The net spin moment per atom and maximum atomic orbital moment of crystals that contain nitrogen

This table gives 9 crystals that contain nitrogen and their net spin moment per atom and maximum atomic orbital moment. All values come from PBEsol+SOC calculations run in VASP 6.6.1. Structure relaxation was done earlier, with r2SCAN.

| crystal | structure | net moment per atom (μB) | max. orbital moment of an atom (μB) |
|---|---|---|---|
| TiTaCN | P-6m2 | 0.1 | 0.006 |
| Ti3VN4 | Pm-3m | 0.1 | 0.014 |
| HfNbV2N4 | P4/mmm | 0.3 | 0.015 |
| Ti3CrN4 | Pm-3m | 0.3 | 0.026 |
| In2Co6CN | Fm-3m | 0.5 | 0.041 |
| Co3InN | Pm-3m | 0.5 | 0.043 |
| TiCrN2 | P4/mmm | 0.6 | 0.036 |
| TiCr3N4 | Pm-3m | 0.9 | 0.034 |
| CrN | rock salt | 1.2 | 0.036 |

The maximum atomic orbital moment and the net spin moment per atom tend to rise together. A larger maximum atomic orbital moment usually goes with a larger net spin moment per atom. The tendency does not hold for In2Co6CN and TiCr3N4. The maximum atomic orbital moment of In2Co6CN is larger: 0.041 μB against 0.034 μB. But its net spin moment per atom is smaller: 0.5 μB against 0.9 μB. The 4 crystals that contain chromium have a mean net spin moment per atom of 0.8 μB. The others have a mean of 0.3 μB.

The calculations say nothing about whether every crystal here can be made. Some have so far been described only on paper.